Using the unnamed code at the PBEsol level, we obtained the electronic permittivity, effective electron mass, mean nearest-neighbour distance and effective hole mass of 7 crystals that contain bromine, as listed below.

```
crystal	structure	electronic relative permittivity	electron mass (mₑ)	mean nearest-neighbour distance (Å)	hole mass (mₑ)
Ag5BrCl4	I4/mmm	5.721	0.2	2.70	0.490
CsRb3Pb4Br12	Pm	4.128	0.6	3.07	1.381
Cs4Br3Cl	Im-3m	3.134	0.3	3.64	1.031
CsCaBr3	P6_3/mmc	3.054	0.6	3.05	1.559
Bi2IBrO2	Pmn2_1	7.474	0.6	2.50	1.494
Au2BrCl	I4_1md	5.729	0.2	2.32	0.366
Au4Br3Cl	Imm2	5.742	0.2	2.36	0.377
```

With few exceptions, the electronic permittivity is lower where the mean nearest-neighbour distance is larger. One departure from this trend involves Bi2IBrO2 and Au2BrCl: although the mean nearest-neighbour distance of Bi2IBrO2 is larger (2.50 Å versus 2.32 Å), its electronic permittivity, 7.474, is higher than that of Au2BrCl, 5.729. Of all entries, Cs4Br3Cl has the largest mean nearest-neighbour distance (3.64 Å) and Au2BrCl the smallest (2.32 Å).